## Calculated gap between filled and empty levels and substitution energy of point defects in crystals that contain vanadium

Here we collect 14 point defects in crystals that contain vanadium together with their gap between filled and empty levels and substitution energy. Every value was calculated with PBEsol, using the unnamed code.

```
crystal   crystal structure                      defect  gap between filled and empty levels (eV)  substitution energy (eV)
HfTi2VO8                 P2  Sb-doped, cell of 48 atoms                                       0.0                     6.426
NbVO5                    Cm  Sn-doped, cell of 28 atoms                                       0.0                     5.920
ZrVF6                 Fm-3m   W-doped, cell of 32 atoms                                       0.0                     5.625
Ta2VO6             P4_2/mnm  Sb-doped, cell of 36 atoms                                       0.0                     4.314
MgV2O6                 C2/m  Se-doped, cell of 54 atoms                                       1.5                     3.958
LuVO4              I4_1/amd   S-doped, cell of 36 atoms                                       2.2                     3.945
CaV2O5                 Pmmn  Fe-doped, cell of 32 atoms                                       0.0                     2.930
Na3VO4                I-42m  Mo-doped, cell of 32 atoms                                       0.3                     2.927
Ba3V2O8                R-3m  Hf-doped, cell of 26 atoms                                       0.1                     2.020
BiVO4              I4_1/amd  Ti-doped, cell of 36 atoms                                       0.0                     0.748
LaVO4                P2_1/c  Nb-doped, cell of 24 atoms                                       3.5                    -0.120
Sr3V2O8                R-3m  Ta-doped, cell of 26 atoms                                       3.7                    -0.212
ScV2AgO7                 C2  Nb-doped, cell of 33 atoms                                       1.8                    -0.606
CaV2O6                 C2/m  Nb-doped, cell of 27 atoms                                       2.8                    -0.744
```

The substitution energy ranges from -0.744 eV for Nb-doped CaV2O6 up to 6.426 eV for Sb-doped HfTi2VO8. If we compare two crystals, the one with the larger gap between filled and empty levels will in most cases have the lower substitution energy. Se-doped MgV2O6 and Ti-doped BiVO4 go against this. Although Se-doped MgV2O6 has the larger gap between filled and empty levels of the two (1.5 eV and 0.0 eV), its substitution energy of 3.958 eV is higher than the 0.748 eV of Ti-doped BiVO4.

We consider neutral defects only, with energies for atoms exchanged with the pure elements.